Using UPET with PET-OMat-S, I obtained the elastic constant C44, bulk modulus, density and formation energy of 15 crystals that contain manganese, listed in the table below.

```
crystal      structure  C44 (GPa)  bulk modulus (GPa)  density (g/cm³)  formation energy (eV/atom)
TaMnP           P4/nmm     110.88               216.0            11.11                     −0.7292
MnCo2RuSi2       P-3m1      96.21               206.1             7.79                     −0.4814
Nb2MnCo3      P6_3/mmc      85.20               195.7             8.98                     −0.1859
Mn2FeCo          F-43m     123.47               172.8             8.26                      0.0443
Mn4FeCo3        P4/mmm     119.77               169.1             8.23                     −0.0162
MnFe2Ni9        P4/mmm     134.02               167.8             8.66                     −0.1013
MnFeCoSn         F-43m     107.87               161.8             9.04                     −0.0151
Mn3Fe13         P4/mmm     109.15               150.5             8.22                      0.0405
Mn3Fe5Pt2         R-3m      40.10               106.5            11.34                      0.0599
Mn2ZnAl         P4/mmm     106.41               103.0             6.29                     −0.1364
HfMn6Ge2Sn4     P6/mmm      57.94               100.4             8.93                     −0.1894
Mn3Au2PtSb3       P3m1      15.31                87.6             9.51                     −0.1224
MnAl2RePb2       P-4m2      45.83                72.9             9.88                      0.2105
CaMnBiAs        I4/mmm      17.31                43.9             6.40                     −0.4388
BaMnPb2         I4/mmm       7.80                25.0             7.45                     −0.0756
```

The lowest bulk modulus in this set is that of BaMnPb2 (25.0 GPa), and the highest is that of TaMnP (216.0 GPa). Crystals with a higher bulk modulus tend to have a higher elastic constant C44 as well, although the trend is not without exceptions. For MnCo2RuSi2 and MnFe2Ni9, the trend is reversed: MnCo2RuSi2 has the higher bulk modulus of the two (206.1 GPa and 167.8 GPa), but the elastic constant C44 of MnCo2RuSi2 (96.21 GPa) is lower than that of MnFe2Ni9 (134.02 GPa).